# Formation energy, volume per atom and density in crystals of space group Pm, computed values

Below are 11 crystals of space group Pm. We calculated their formation energy, volume per atom and density with PBEsol, using VASP.

\begin{tabular}{lrrr}
\hline
crystal & formation energy (eV/atom) & volume per atom (Å³) & density (g/cm³) \\
\hline
Si5Sn7 & 0.13 & 27.648 & 4.9 \\
ZnCdSeS & -0.65 & 23.463 & 5.1 \\
AlIn2PN4 & -0.39 & 13.879 & 5.1 \\
Sn4Te2Se3S3 & -0.30 & 26.262 & 5.6 \\
TiNbVWO8 & -2.56 & 10.781 & 6.5 \\
Cd3CuSn2O8 & -1.27 & 12.370 & 7.3 \\
Ni4Pt3RuSi8 & -0.65 & 13.272 & 9.0 \\
Ta3NbSe6 & -0.82 & 19.415 & 9.5 \\
Ni2PtIrSi4 & -0.67 & 13.174 & 9.7 \\
PdPtSi2 & -0.69 & 14.727 & 10.1 \\
TaNbN2 & -1.37 & 11.249 & 11.1 \\
\hline
\end{tabular}

Compare the formation energy and volume per atom columns. Mostly, where the formation energy is higher, the volume per atom is larger too. Not all crystals follow it. Ni4Pt3RuSi8 has a higher formation energy than Ta3NbSe6, -0.65 eV/atom versus -0.82 eV/atom. Its volume per atom, however, is smaller: 13.272 Å³ versus 19.415 Å³. Of the crystals listed, 3 contain niobium. Their formation energy averages -1.58 eV/atom, against -0.56 eV/atom for the others. The formation energy spans from -2.56 eV/atom for TiNbVWO8 to 0.13 eV/atom for Si5Sn7.